## Mean nearest-neighbour distance, band gap and maximum zone-centre phonon frequency without LO shift of crystals of four elements

For 9 crystals of four elements, mean nearest-neighbour distance, band gap and maximum zone-centre phonon frequency without LO shift were calculated with N12 using VASP. The results are given below.

```
crystal     structure  mean nearest-neighbour distance (Å)  band gap (eV)  max. phonon at Γ, no LO shift (cm⁻¹)
CuBC4N4         P-43m                               1.2664           3.45                                  2362
Cu2ZnSnS4       I-42m                               2.3099           0.42                                   351
MgCu2GeSe4      I-42m                               2.4181           0.31                                   285
LiAlCd2Se4      I-42m                               2.4693           1.72                                   354
MgAu2GeSe4      I-42m                               2.4732           0.00                                   268
In3AuP2Te2      P-4m2                               2.6167           0.00                                   303
NiCuPdSb         Pmmm                               2.6508           0.00                                   217
InNiCuPd         Pmmm                               2.6531           0.00                                   219
NaIn3P2Te2      P-4m2                               2.6686           0.38                                   311
```

The data show a tendency for a larger band gap to go with a higher maximum zone-centre phonon frequency without LO shift. Compare MgCu2GeSe4 (band gap 0.31 eV, maximum zone-centre phonon frequency without LO shift 285 cm⁻¹) with In3AuP2Te2 (band gap 0.00 eV, maximum zone-centre phonon frequency without LO shift 303 cm⁻¹). Here the crystal with the larger band gap has the lower maximum zone-centre phonon frequency without LO shift. Of all entries, CuBC4N4 has the highest maximum zone-centre phonon frequency without LO shift, 2362 cm⁻¹, and NiCuPdSb the lowest, 217 cm⁻¹.

Whether each of these crystals can actually be made is not determined by such calculations. Some are known only on paper.